Calculated maximum atomic spin moment and maximum shift of a host atom of point defects in crystals that contain gallium

The 10 point defects in crystals that contain gallium in the table below are compared by their maximum atomic spin moment and maximum shift of a host atom, which were computed with VASP at the PBEsol level.

\begin{tabular}{lrrrr}
\hline
crystal & crystal structure & defect & max. spin moment of an atom (μB) & max. shift of a host atom (Å) \\
\hline
Ga2AsP & R3m & P vacancy, cell of 27 atoms & 0.071 & 0.72 \\
GaBP2 & P3m1 & P vacancy (next to 3 B and 1 Ga), cell of 35 atoms & 0.085 & 0.64 \\
ScGaN2 & P3m1 & N interstitial, cell of 37 atoms & 0.356 & 0.64 \\
VGaHg4O8 & F222 & Hg vacancy (site 2 of 2), cell of 27 atoms & 0.261 & 0.46 \\
Al3Ga4Sb7 & R3m & Al vacancy (site 3 of 3), cell of 41 atoms & 0.094 & 0.40 \\
GaInN2 & P-4m2 & Ga vacancy, cell of 31 atoms & 0.393 & 0.34 \\
Ga2B3N5 & Cm & N vacancy (site 2 of 5), cell of 29 atoms & 0.145 & 0.29 \\
GaAlP2 & P3m1 & Al vacancy (site 3 of 3), cell of 35 atoms & 0.237 & 0.21 \\
GaAl3N4 & Pm & N vacancy (site 1 of 4), cell of 31 atoms & 0.175 & 0.06 \\
Zn2AlGa3O8 & R-3m & Zn-on-Ga antisite, cell of 28 atoms & 0.134 & 0.05 \\
\hline
\end{tabular}

Of all the crystals in the table, the P vacancy in Ga2AsP has the largest maximum shift of a host atom at 0.72 Å, while the Zn-on-Ga antisite in Zn2AlGa3O8 has the smallest maximum shift of a host atom at 0.05 Å. The maximum atomic spin moment does not follow the maximum shift of a host atom in any obvious pattern across this set of crystals. If the table is split into the 4 crystals that contain aluminium and the others, the mean maximum shift of a host atom is 0.18 Å for the first group and 0.52 Å for the second.